Point defects in crystals that contain tin compared by outward shift of the neighbours, maximum shift of a host atom and density of states near the Fermi level

This table gives calculated outward shift of the neighbours, maximum shift of a host atom and density of states near the Fermi level of 16 point defects in crystals that contain tin. The calculations were done with PBE in VASP.

```
crystal      crystal structure                                                            defect  mean outward shift of neighbours (Å)  max. shift of a host atom (Å)  DOS within 0.4 eV of the Fermi level (states/eV per atom)
IrSn                 NiAs type                               Sn-on-Ir antisite, cell of 36 atoms                                  0.11                          0.207                                                      0.443
Mg6HgSn                 P4/mmm                               Hg-on-Sn antisite, cell of 32 atoms                                 -0.03                          0.041                                                      0.395
AgSnSe2                   R-3m                               Se-on-Sn antisite, cell of 28 atoms                                 -0.07                          0.147                                                      0.292
Li4Mg2SnPb                R-3m                               Li-on-Sn antisite, cell of 32 atoms                                  0.04                          0.038                                                      0.271
InAg9SnSb                 P4mm        Ag vacancy (next to 8 Ag, 2 In and 2 Sn), cell of 23 atoms                                 -0.02                          0.090                                                      0.339
GaPt6Sn                 P4/mmm                                      Sn vacancy, cell of 31 atoms                                 -0.05                          0.055                                                      0.643
Hf10CuSn7                P-31m                       Hf vacancy (14-fold site), cell of 35 atoms                                 -0.02                          0.122                                                      0.607
Nb6SnPb                   Pm-3                               Nb-on-Sn antisite, cell of 32 atoms                                 -0.02                          0.021                                                      0.985
LuNi4Sn                  F-43m                                      Sn vacancy, cell of 23 atoms                                 -0.03                          0.350                                                      0.936
SiGe2Sn                    R3m              Ge vacancy (next to 3 Si and 1 Sn), cell of 27 atoms                                 -0.52                          2.305                                                      0.250
ZrSnSe4                   Imma              Se vacancy (next to 2 Sn and 1 Zr), cell of 23 atoms                                  0.32                          0.504                                                      0.244
Si3Ge2Sn2C3               P3m1                  Si-on-C antisite (site 2 of 3), cell of 30 atoms                                  0.40                          0.397                                                      0.106
Ge2Sn                     P3m1                 Ge-on-Sn antisite (site 2 of 2), cell of 24 atoms                                 -0.12                          0.151                                                      0.102
Si5Ge2SnC4                P3m1                 Si-on-Ge antisite (3-fold site), cell of 36 atoms                                 -0.04                          0.050                                                      0.161
InAuPd3Sn                 P3m1  Pd vacancy (next to 3 Au, 2 In, 3 Pd and 3 Sn), cell of 35 atoms                                 -0.07                          0.151                                                      0.398
Li2AgSn                  F-43m              Li vacancy (next to 4 Ag and 4 Li), cell of 31 atoms                                 -0.14                          0.252                                                      0.294
```

The Si-on-C antisite in Si3Ge2Sn2C3 and the Ge vacancy in SiGe2Sn mark the two ends of the range in outward shift of the neighbours, with 0.40 Å and -0.52 Å. Across these crystals, the maximum shift of a host atom varies without a clear dependence on the outward shift of the neighbours.